We computed minimum direct gaps with revPBE in FLEUR MaX-R8.1 for 11 crystals that contain tin, and the table gives the results. The structures used here had already been relaxed with PBEsol. Unlike the other columns, the mean atomic mass needs no calculation, since the formula fixes it.

```json
[
  {"crystal": "MgCdSn2O6", "structure": "R3", "mean atomic mass (u)": 47.01, "minimum direct gap (eV)": 1.994},
  {"crystal": "Si4SnC5", "structure": "P3m1", "mean atomic mass (u)": 29.11, "minimum direct gap (eV)": 2.563},
  {"crystal": "MgSnO3", "structure": "R-3", "mean atomic mass (u)": 38.20, "minimum direct gap (eV)": 3.082},
  {"crystal": "BaSrTiSnO6", "structure": "P4mm", "mean atomic mass (u)": 48.75, "minimum direct gap (eV)": 2.282},
  {"crystal": "HfSiSn2O8", "structure": "Cmmm", "mean atomic mass (u)": 47.67, "minimum direct gap (eV)": 2.338},
  {"crystal": "ZnCdSn2O6", "structure": "R3", "mean atomic mass (u)": 51.12, "minimum direct gap (eV)": 1.467},
  {"crystal": "BaSnO3", "structure": "cubic perovskite", "mean atomic mass (u)": 60.81, "minimum direct gap (eV)": 1.460},
  {"crystal": "GeSnSeS", "structure": "R3m", "mean atomic mass (u)": 75.59, "minimum direct gap (eV)": 0.170},
  {"crystal": "SnPb3Te4", "structure": "P4/mmm", "mean atomic mass (u)": 156.34, "minimum direct gap (eV)": 0.324},
  {"crystal": "BaSrZrSnO6", "structure": "F-43m", "mean atomic mass (u)": 53.09, "minimum direct gap (eV)": 4.482},
  {"crystal": "TiSnPb2O6", "structure": "P4/mmm", "mean atomic mass (u)": 67.70, "minimum direct gap (eV)": 1.869}
]
```

For the minimum direct gap, the extremes are BaSrZrSnO6 (4.482 eV) and GeSnSeS (0.170 eV). The mean atomic mass and the minimum direct gap tend to move in opposite directions: where the mean atomic mass is higher, the minimum direct gap is mostly smaller. Look at BaSrZrSnO6 and MgCdSn2O6 to see that the rule is not strict: BaSrZrSnO6 has a higher mean atomic mass (53.09 u against 47.01 u), but a larger minimum direct gap (4.482 eV against 1.994 eV). A mean minimum direct gap of 2.372 eV holds for the 8 crystals that contain oxygen, while the rest average 1.019 eV.